The table lists band gap, mean nearest-neighbour distance and density for 14 crystals that contain magnesium. All values were calculated at the LDA level with ABINIT.

```
crystal,band gap (eV),mean nearest-neighbour distance (Å),density (g/cm³)
MgTl (CsCl type),0.0,3.0893,8.4
MgPdBi (half-Heusler),0.0,2.7591,8.7
Li2MgIn (Heusler),0.0,2.8213,3.7
Mg4TlAg3 (Im-3m),0.0,2.8652,7.2
MgAg (CsCl type),0.0,2.8030,6.5
MgAgP (half-Heusler),0.0,2.5907,5.1
MgSnAs2 (I-42d),0.5,2.5886,4.5
CaMg2Bi2 (P-3m1),0.6,2.9503,5.9
MgCdSe2 (P3m1),1.3,2.5626,4.7
Mg3AsN (Pm-3m),1.6,2.2525,3.7
Mg3PN (Pm-3m),1.7,2.2250,2.8
Mg3ZnSe4 (P3m1),1.9,2.4895,3.9
LiMgN (half-Heusler),2.5,2.1219,2.6
Mg2IBr3 (P3m1),2.8,2.6886,4.3
```

For the 3 entries that contain nitrogen, the mean band gap is 1.9 eV. It is 0.6 eV for all other entries. Crystals with a larger band gap tend to have a lower density. The tendency does not hold for CaMg2Bi2 compared with Li2MgIn. Although CaMg2Bi2 has the larger band gap (0.6 eV, against 0.0 eV for Li2MgIn), its density of 5.9 g/cm³ is higher than the 3.7 g/cm³ of Li2MgIn.

LDA generally underestimates volumes slightly, which makes densities slightly too high.